Calculated minimum direct gaps of crystals that contain hafnium

For 14 crystals that contain hafnium, the minimum direct gaps were calculated with PBE using CP2K 2026.2. The results are collected in the following table. The crystal structures used in these calculations had previously been relaxed with PBEsol. The mean atomic mass requires no calculation of the crystal, as it is fixed by the chemical formula.

```
crystal             mean atomic mass (u)  minimum direct gap (eV)
HfSi3O8 (R3m)                      32.56                      4.5
HfSiGe2O8 (Pm)                     39.99                      1.9
ZrHf2Si3O12 (P1)                   40.25                      4.8
ZrHfGe2O8 (P422)                   45.25                      3.8
SrCaHfSnO6 (F-43m)                 52.09                      3.9
HfGeO4 (I4_1/a)                    52.52                      4.2
ZrHfO4 (P4/mmm)                    55.62                      3.5
HfCu2WO6 (R-3)                     58.54                      0.6
Sr3Hf2O7 (I4/mmm)                  60.99                      4.0
Ce2HfO6 (I4/mmm)                   61.64                      2.1
CaHfO2 (R3m)                       62.64                      0.7
SrHfO3 (P4mm)                      62.82                      4.2
ZrHf3O8 (Pmmm)                     62.89                      3.7
HfO2 (I4/m)                        70.16                      4.5
```

At the two ends of the range in minimum direct gap are HfCu2WO6, with 0.6 eV, and ZrHf2Si3O12, with 4.8 eV. Sorting the crystals by minimum direct gap does not bring out any consistent trend in the mean atomic mass.